For 10 crystals of space group P-6m2, the elastic constant C44 and maximum zone-centre phonon frequency without LO shift were calculated with PET-OMat-S using UPET 0.3.1. The values are given below.

```
crystal    C44 (GPa)  max. phonon at Γ, no LO shift (cm⁻¹)
Ba3BiP             6                                201.48
ZrHfInC           66                                578.43
Al3Ru3W2          39                                376.65
LaGePb            18                                152.26
Ag2AuSn            6                                139.20
SrCdP             26                                235.48
Ti2SiGe          100                                382.35
Mn3Pd             70                                258.44
V2CuAuTe4          8                                261.70
TaNb2P3          181                                394.32
```

Elastic constant C44 and maximum zone-centre phonon frequency without LO shift follow each other loosely: the crystals with a higher elastic constant C44 are mostly those with a higher maximum zone-centre phonon frequency without LO shift. A counterexample is given by SrCdP and V2CuAuTe4. Although SrCdP has the higher elastic constant C44 (26 GPa against 8 GPa), a lower maximum zone-centre phonon frequency without LO shift is obtained for it (235.48 cm⁻¹ against 261.70 cm⁻¹). The highest maximum zone-centre phonon frequency without LO shift in the table is found for ZrHfInC (578.43 cm⁻¹), and the lowest maximum zone-centre phonon frequency without LO shift for Ag2AuSn (139.20 cm⁻¹).